This table gives effective hole mass, band gap and effective electron mass for 8 crystals that contain tellurium, all values calculated with LDA in SIESTA 5.4.2. Structures had previously been relaxed with r2SCAN+rVV10. Measured band gaps are usually larger than those obtained with LDA.

```
crystal            hole mass (mₑ)  band gap (eV)  electron mass (mₑ)
Sn8TeS7 (Cm)                  1.4            0.7                0.29
W4Te7Se (Pm)                  1.3            0.8                0.61
WMoTe4 (P-6m2)                1.3            0.8                0.49
W3Te4Se2 (P3m1)               0.7            0.3                0.45
Sn8TeSe7 (Cm)                 0.4            0.6                0.21
SnBiSbTe4 (R-3m)              0.1            0.4                0.12
GeBi3SbTe7 (P3m1)             0.1            0.5                0.12
GeBiSbTe4 (C2/m)              0.1            0.4                0.09
```

GeBiSbTe4 has the smallest effective electron mass (0.09 mₑ), and W4Te7Se the largest (0.61 mₑ). Effective electron mass and effective hole mass tend to rise together, a larger effective electron mass mostly going with a larger effective hole mass. Although the effective electron mass of W4Te7Se is larger than that of Sn8TeS7 (0.61 mₑ against 0.29 mₑ), its effective hole mass is smaller (1.3 mₑ against 1.4 mₑ). The mean effective electron mass is 0.52 mₑ for the 3 crystals that contain tungsten and 0.17 mₑ for the remainder.